### Computed minimum direct gaps for crystals that contain carbon

Below are 7 crystals that contain carbon. The minimum direct gaps shown for them are PBE0 results from VASP 6.6.1. The geometries were fixed in advance. They had been relaxed with PBE. One column is different. The mean atomic mass comes from the formula, not from the calculations.

\begin{tabular}{lrrr}
\hline
crystal & structure & mean atomic mass (u) & minimum direct gap (eV) \\
\hline
ZrSiC2 & P6\_3mc & 35.8 & 2.29 \\
TiSiC2 & P6\_3mc & 25.0 & 2.76 \\
HfSiC2 & P3m1 & 57.6 & 2.35 \\
SnC & P6\_3mc & 65.4 & 2.20 \\
SiC & P3m1 & 20.0 & 4.68 \\
CO2 & P4\_32\_12 & 14.7 & 9.80 \\
SiCO4 & Cmmm & 17.3 & 4.40 \\
\hline
\end{tabular}

CO2 has the largest minimum direct gap here, 9.80 eV. SnC has the smallest, 2.20 eV. Put the minimum direct gap next to the mean atomic mass. Where the minimum direct gap is larger, the mean atomic mass is mostly lower. Not every pair follows this. For HfSiC2, the minimum direct gap is 2.35 eV, above the 2.29 eV of ZrSiC2. But the mean atomic mass of HfSiC2 is 57.6 u, which is higher than the 35.8 u of ZrSiC2.